### Results for crystals that contain cobalt: density, formation energy and mean nearest-neighbour distance

This table holds the calculated density, formation energy and mean nearest-neighbour distance of 8 crystals that contain cobalt. The calculations were done in VASP at the PBE level. The mean atomic mass in the table is not a calculated result. It follows directly from the formula.

```
crystal       structure  density (g/cm³)  formation energy (eV/atom)  mean nearest-neighbour distance (Å)  mean atomic mass (u)
CoCu2Ru         Heusler            9.568                       0.389                                2.529                 71.77
Ti2GaCo3       P6_3/mmc            7.373                      -0.389                                2.458                 57.04
Co3Ni5Si3Ge5         Pm            7.343                      -0.359                                2.318                 57.35
Co3Se4            Fd-3m            6.863                      -0.286                                2.296                 70.38
CoNiW2Si8          P2/m            6.778                      -0.117                                2.335                 59.17
Co2PtRuSi8          R3m            6.209                      -0.411                                2.344                 53.22
CdCo2O3           I-4m2            5.805                      -0.750                                2.013                 46.38
CoRu3Si8          Pm-3m            5.553                      -0.304                                2.341                 48.90
```

Of all crystals here, CoRu3Si8 comes out with the lowest density, 5.553 g/cm³. At the other end is CoCu2Ru, with 9.568 g/cm³. In most cases, the crystal with the higher density also has the higher mean atomic mass.

An exception: Ti2GaCo3 has a density of 7.373 g/cm³ and Co3Se4 one of 6.863 g/cm³, so the density of Ti2GaCo3 is higher. Even so, the mean atomic mass of Ti2GaCo3 (57.04 u) is lower than that of Co3Se4 (70.38 u). Why is Co3Se4 the less dense one when its atoms are heavier? Because the volume per atom of Co3Se4 is 17.03 Å³, compared with 12.85 Å³ for Ti2GaCo3, and this difference outweighs the difference in mass.